This table holds calculated substitution energy, change in volume per atom and maximum gap near the Fermi level for 10 lithium-doped crystals. I ran the calculations in GPAW at the PBEsol level.

| crystal | crystal structure | defect | substitution energy (eV) | change in volume (%) | max. gap near the Fermi level (eV) |
|---|---|---|---|---|---|
| SnPb3Te4 | R3m | Li-doped, cell of 32 atoms | -0.50 | -1.13 | 0.5 |
| BeGeP2 | I-42d | Li-doped, cell of 32 atoms | 1.22 | 1.46 | 0.7 |
| K4ZnAsP | R3m | Li-doped, cell of 28 atoms | 1.02 | 0.76 | 0.8 |
| ZnCd3Se4 | P-43m | Li-doped, cell of 32 atoms | 0.12 | 0.09 | 0.8 |
| MgCd4Te2Se3 | Cm | Li-doped, cell of 30 atoms | -0.19 | -1.38 | 0.9 |
| Zn2CdSeS2 | P3m1 | Li-doped, cell of 24 atoms | -0.64 | -2.94 | 1.1 |
| Zn3Cd3SeS5 | Cm | Li-doped, cell of 24 atoms | 0.04 | -0.33 | 1.3 |
| Be3Te2S | Cc | Li-doped, cell of 36 atoms | 0.32 | 1.07 | 1.7 |
| ZnS | P6_3mc | Li-doped, cell of 36 atoms | 0.57 | -0.13 | 2.1 |
| NaI | rock salt | Li-doped, cell of 32 atoms | 0.18 | -1.31 | 3.6 |

I find that a larger change in volume per atom usually goes with a higher substitution energy here. One deviation concerns Li-doped Zn3Cd3SeS5 and Li-doped NaI: with -0.33 % against -1.31 %, Li-doped Zn3Cd3SeS5 has the larger change in volume per atom, yet its substitution energy, 0.04 eV, is lower than the 0.18 eV of Li-doped NaI. I split the table into the 4 crystals that contain selenium and the others. The mean change in volume per atom is -1.14 % for the first group and 0.12 % for the second.